Listed below are the calculated density, formation energy, lattice parameter a and band gap of 7 crystals of space group F-43m that contain phosphorus. All values come from r2SCAN calculations carried out in VASP. Calculations of this kind do not show whether all of these crystals can be made, and some of them exist only on paper.

```
crystal,density (g/cm³),formation energy (eV/atom),a (Å),band gap (eV)
KSrNbPO6,5.291,-2.50,7.5775,0.00
In2AsP,5.142,-0.37,12.0128,0.50
Cu6BiPS8,4.849,-0.27,10.6336,0.00
Li6PIO5,3.144,-2.32,8.3894,6.20
Al2AsP,3.067,-0.68,11.1461,1.76
Li6PBrO5,2.742,-2.39,8.2580,6.27
Li6PClO5,2.271,-2.42,8.1935,6.41
```

On the whole, a higher formation energy goes together with a larger lattice parameter a in this table. An exception is found in Cu6BiPS8 and In2AsP: although the formation energy of Cu6BiPS8 is higher (-0.27 eV/atom against -0.37 eV/atom), its lattice parameter a is smaller than that of In2AsP (10.6336 Å against 12.0128 Å). The largest lattice parameter a in the table belongs to In2AsP, at 12.0128 Å, and the smallest to KSrNbPO6, at 7.5775 Å.